### Calculated maximum shift of a host atom and outward shift of the neighbours of point defects in crystals that contain germanium

Below are the maximum shift of a host atom and outward shift of the neighbours of 12 point defects in crystals that contain germanium. None of these numbers comes from experiment. They were all calculated in GPAW at the PBEsol level.

```
crystal    crystal structure                                                       defect  max. shift of a host atom (Å)  mean outward shift of neighbours (Å)
Si15Ge                  P3m1                 Si vacancy (site 12 of 15), cell of 47 atoms                           0.41                                -0.394
Si3Ge                   P3m1                   Ge vacancy (site 1 of 3), cell of 47 atoms                           0.37                                -0.337
Si5Ge5Sn2                 Pm                   Ge vacancy (site 3 of 5), cell of 23 atoms                           0.32                                -0.273
Ge4SnTe5                  Cm            Ge-on-Te antisite (site 4 of 5), cell of 30 atoms                           0.32                                -0.253
SiGe7                   P3m1                                 Si vacancy, cell of 31 atoms                           0.61                                -0.243
Si7Ge                    R3m                   Si vacancy (site 2 of 7), cell of 31 atoms                           0.41                                -0.138
Si2Ge                     Cm                   Si vacancy (site 1 of 8), cell of 23 atoms                           0.26                                -0.121
SiGe2Sn                 Pmm2  Si-on-Ge antisite (next to 2 Ge and 2 Si), cell of 32 atoms                           0.05                                -0.046
Hf2SiGeO8                I-4            Ge-on-Hf antisite (site 1 of 2), cell of 24 atoms                           0.23                                -0.035
SiGe                      Cm            Ge-on-Si antisite (site 1 of 5), cell of 30 atoms                           0.04                                 0.040
Si3Ge3N8                 P-6                          Ge-on-Si antisite, cell of 28 atoms                           0.09                                 0.082
Ti4Co7Ge6              Im-3m            Ge-on-Co antisite (6-fold site), cell of 34 atoms                           0.10                                 0.103
```

Start with the extremes. The Si vacancy in SiGe7 has the largest maximum shift of a host atom in the table, at 0.61 Å. The Ge-on-Si antisite in SiGe has the smallest, at 0.04 Å. Now compare maximum shift of a host atom and outward shift of the neighbours. Crystals with a larger maximum shift of a host atom mostly have a smaller outward shift of the neighbours. This is a tendency, not a strict rule. Here is a case that breaks the rule. The Si vacancy in SiGe7 has a maximum shift of a host atom of 0.61 Å, the Ge vacancy in Si3Ge one of 0.37 Å. So the maximum shift of a host atom is larger for the Si vacancy in SiGe7. Its outward shift of the neighbours is -0.243 Å, though, and that is larger than -0.337 Å for the Ge vacancy in Si3Ge.